Crystals of space group Cmmm: Poisson's ratio, bulk modulus, density and Debye temperature

Listed: Poisson's ratio, bulk modulus, density and Debye temperature of 8 crystals of space group Cmmm, computed with SevenNet-l3i5 in SevenNet.

\begin{tabular}{lrrrr}
\hline
crystal & Poisson's ratio & bulk modulus (GPa) & density (g/cm³) & elastic Debye temperature (K) \\
\hline
TiSiO4 & 0.2488 & 222 & 4.1 & 893 \\
TaNbO4 & 0.3580 & 221 & 7.7 & 438 \\
HfGeO4 & 0.2816 & 210 & 7.8 & 551 \\
TaNb & 0.4631 & 185 & 12.4 & 137 \\
Mn2Ni9Pt & 0.3276 & 178 & 10.1 & 389 \\
Mg3ZnO4 & 0.2681 & 152 & 4.3 & 683 \\
TiMnGa2 & 0.3204 & 99 & 7.0 & 330 \\
In4TeSeO4 & 0.4149 & 75 & 7.3 & 180 \\
\hline
\end{tabular}

A higher density mostly goes with a higher Poisson's ratio here. The trend is not followed by HfGeO4 and In4TeSeO4. The density of HfGeO4 is higher (7.8 g/cm³, against 7.3 g/cm³ for In4TeSeO4), while the Poisson's ratio of HfGeO4, at 0.2816, is lower than the 0.4149 of In4TeSeO4.

The 5 crystals that contain oxygen have a mean density of 6.2 g/cm³, the others a mean of 9.8 g/cm³. At 12.4 g/cm³, the density of TaNb is the highest in the table. The lowest is that of TiSiO4, at 4.1 g/cm³.